The following 18 crystals of four elements were calculated with PBEsol in Quantum ESPRESSO 7.5, and the table reports their effective electron masses. The mean atomic mass column follows from the formula of each crystal and is included for reference.

```
crystal	structure	mean atomic mass (u)	electron mass (mₑ)
Li6HS2Br	C2	18.7	0.502
La2MgGeO6	R-3	47.1	2.277
CsPH2O4	P2_1/m	28.7	0.472
K2ZnCl2F2	I4/mmm	36.1	0.509
MgHgW2O8	P2	60.0	1.664
In2SiSnO7	Cm	44.4	0.276
GaPbBO4	Pnma	50.2	0.699
Sr2ZrPbO6	P4/mmm	57.0	0.229
AlBSbAs	R3m	58.6	0.323
GaWBiO6	P312	62.1	0.681
Al3InSb2As2	Fmm2	73.6	0.081
TiGe2SnO8	Cmmm	36.7	0.896
KLi2CuO2	I4mm	24.8	0.918
LaHfNO2	I2_12_12_1	72.7	0.637
La4Al3GaO12	R-3	44.9	0.994
MgCdSnS3	P3m1	58.6	0.272
YSc3Al2O9	P3m1	28.1	1.244
ScAlCu2O4	C2/m	32.9	0.658
```

The effective electron mass is largest for La2MgGeO6 and smallest for Al3InSb2As2, with values of 2.277 mₑ and 0.081 mₑ respectively. No clear relation between the mean atomic mass and the effective electron mass is apparent in this table. For the 3 entries that contain magnesium, the effective electron mass averages 1.404 mₑ. The corresponding mean for the other entries is 0.608 mₑ.